Crystals of space group R-3m that contain selenium: calculated volume per atom, band gap and effective electron mass

Calculated values only: volume per atom, band gap and effective electron mass of 9 crystals of space group R-3m that contain selenium, obtained with VASP at the PBE level.

| crystal | volume per atom (Å³) | band gap (eV) | electron mass (mₑ) |
|---|---|---|---|
| Rb2CdSe2O6 | 18.16 | 3.500 | 0.60 |
| Sr2SeO | 23.82 | 1.998 | 0.46 |
| Sr4Se3S | 30.38 | 2.244 | 0.40 |
| Mg6ZnSe7 | 20.65 | 0.988 | 0.32 |
| Mg7Te6Se | 25.78 | 0.430 | 0.22 |
| CaSnSe2 | 27.67 | 0.961 | 0.20 |
| HgPb3Se4 | 28.55 | 0.393 | 0.20 |
| RbBiSe2 | 33.10 | 1.072 | 0.18 |
| Pb2TeSe | 32.45 | 0.624 | 0.13 |

In general, band gap and effective electron mass go up together here, with a few departures. Not every pair fits. RbBiSe2 has 1.072 eV for the band gap and Mg7Te6Se has 0.430 eV, but the effective electron mass of RbBiSe2 (0.18 mₑ) is smaller than that of Mg7Te6Se (0.22 mₑ). Between HgPb3Se4 (0.393 eV) and Rb2CdSe2O6 (3.500 eV) lies the whole spread of band gap in this table.